## Gallium-doped crystals: calculated density of states near the Fermi level and distance to the site's neighbours

We calculated the density of states near the Fermi level and distance to the site's neighbours of 10 gallium-doped crystals with r2SCAN, using the unnamed code, and the results are collected in the following table.

<table>
<tr><th>crystal</th><th>crystal structure</th><th>defect</th><th>DOS within 0.4 eV of the Fermi level (states/eV per atom)</th><th>mean distance to neighbours (Å)</th></tr>
<tr><td>WSi2</td><td>I4/mmm</td><td>Ga-doped, cell of 27 atoms</td><td>0.17</td><td>2.671</td></tr>
<tr><td>ScB2</td><td>P6/mmm</td><td>Ga-doped, cell of 24 atoms</td><td>0.29</td><td>2.008</td></tr>
<tr><td>NiSi2</td><td>fluorite</td><td>Ga-doped, cell of 24 atoms</td><td>0.30</td><td>2.488</td></tr>
<tr><td>AlB2</td><td>P6/mmm</td><td>Ga-doped, cell of 72 atoms</td><td>0.12</td><td>1.963</td></tr>
<tr><td>ZnBe6Ni</td><td>R-3m</td><td>Ga-doped, cell of 32 atoms</td><td>0.18</td><td>2.529</td></tr>
<tr><td>MoN</td><td>P6_3/mmc</td><td>Ga-doped, cell of 32 atoms</td><td>0.37</td><td>2.295</td></tr>
<tr><td>CoPtSiGe</td><td>Pmc2_1</td><td>Ga-doped, cell of 32 atoms</td><td>0.28</td><td>2.640</td></tr>
<tr><td>ThLaPt4Si4</td><td>Cmmm</td><td>Ga-doped, cell of 30 atoms</td><td>0.47</td><td>2.649</td></tr>
<tr><td>Fe3Ge</td><td>Cu3Au type</td><td>Ga-doped, cell of 32 atoms</td><td>0.46</td><td>2.587</td></tr>
<tr><td>VSiC2</td><td>P3m1</td><td>Ga-doped, cell of 48 atoms</td><td>0.36</td><td>2.014</td></tr>
</table>

The largest distance to the site's neighbours in the table is that of Ga-doped WSi2, at 2.671 Å, whereas Ga-doped AlB2, at 1.963 Å, has the smallest. The distance to the site's neighbours and the density of states near the Fermi level appear to be unrelated in this table. Despite a similar distance to the site's neighbours, 2.640 Å for Ga-doped CoPtSiGe and 2.649 Å for Ga-doped ThLaPt4Si4, the two crystals differ considerably in density of states near the Fermi level: 0.28 states/eV per atom and 0.47 states/eV per atom.